For 8 selenium-doped crystals that contain sulfur, the substitution energy, gap between filled and empty levels and distance to the site's neighbours were calculated with PBE, using the unnamed code. The results are collected in the table that follows.

| crystal | crystal structure | defect | substitution energy (eV) | gap between filled and empty levels (eV) | mean distance to neighbours (Å) |
|---|---|---|---|---|---|
| ZnS | R3m | Se-doped, cell of 40 atoms | 0.306 | 1.953 | 2.44 |
| Hg3S2Cl2 | I2_13 | Se-doped, cell of 28 atoms | -0.123 | 1.923 | 2.55 |
| MgZn2Cd2S5 | R3m | Se-doped, cell of 40 atoms | 0.417 | 1.503 | 2.52 |
| Zr3Hf2S10 | – | Se-doped, sheet, cell of 30 atoms | 0.342 | 1.147 | 2.70 |
| CdS | P6_3mc | Se-doped, cell of 48 atoms | 0.097 | 1.002 | 2.66 |
| PbS | rock salt | Se-doped, cell of 32 atoms | 0.030 | 0.472 | 3.06 |
| Pb3TeS2 | P-3m1 | Se-doped, cell of 24 atoms | -0.328 | 0.356 | 3.15 |
| MnCd2S3 | P3m1 | Se-doped, cell of 24 atoms | 0.209 | 0.342 | 2.61 |

The table points to an inverse tendency: the gap between filled and empty levels mostly declines as the distance to the site's neighbours grows. One departure from the rule concerns Se-doped Zr3Hf2S10 and Se-doped MnCd2S3. Although Se-doped Zr3Hf2S10 has the larger distance to the site's neighbours (2.70 Å, compared with 2.61 Å), its gap between filled and empty levels of 1.147 eV is larger than the 0.342 eV of Se-doped MnCd2S3. The gap between filled and empty levels ranges from 0.342 eV for Se-doped MnCd2S3 to 1.953 eV for Se-doped ZnS. Each defect is neutral, and its energy is calculated for atoms exchanged with the pure elements.